For each of 9 point defects in crystals that contain carbon, the change in volume per atom, substitution energy and distance to the site's neighbours given in the table were obtained from SevenNet-0 calculations carried out with SevenNet.

```
crystal    crystal structure                      defect  change in volume (%)  substitution energy (eV)  mean distance to neighbours (Å)
Si2SnC3                 P3m1  Ga-doped, cell of 24 atoms                  -2.4                      -0.8                             2.02
TiVC2                 P4/mmm  Mn-doped, cell of 32 atoms                  -1.0                       2.0                             2.07
Ta6AlSiC4              P-6m2   N-doped, cell of 48 atoms                  -0.2                      -1.0                             2.24
TaNb5C6                  R32   O-doped, cell of 24 atoms                   0.0                      -2.4                             2.23
Hf5C2N3                 R-3m   O-doped, cell of 30 atoms                   0.2                      -1.5                             2.37
TiSiC2                  P3m1  Zr-doped, cell of 32 atoms                   1.4                       0.7                             2.17
Zr6CN3                    R3  Cl-doped, cell of 40 atoms                   1.7                       1.7                             2.51
Ti4CN3                  R-3m  Cl-doped, cell of 32 atoms                   2.1                       0.4                             2.32
Y3SnC                  Pm-3m   S-doped, cell of 35 atoms                   2.6                      -2.4                             2.65
```

Of all entries, S-doped Y3SnC has the largest change in volume per atom and Ga-doped Si2SnC3 the smallest change in volume per atom, at 2.6 % and -2.4 % respectively. For most pairs of crystals in the table, the one with the larger change in volume per atom also has the larger distance to the site's neighbours. One departure from the trend concerns Zr-doped TiSiC2 and N-doped Ta6AlSiC4. With 1.4 % against -0.2 %, Zr-doped TiSiC2 has the larger change in volume per atom, but its distance to the site's neighbours (2.17 Å) is smaller than that of N-doped Ta6AlSiC4 (2.24 Å). Defect energies are given for neutral defects, taking the pure elements as the source and sink of exchanged atoms.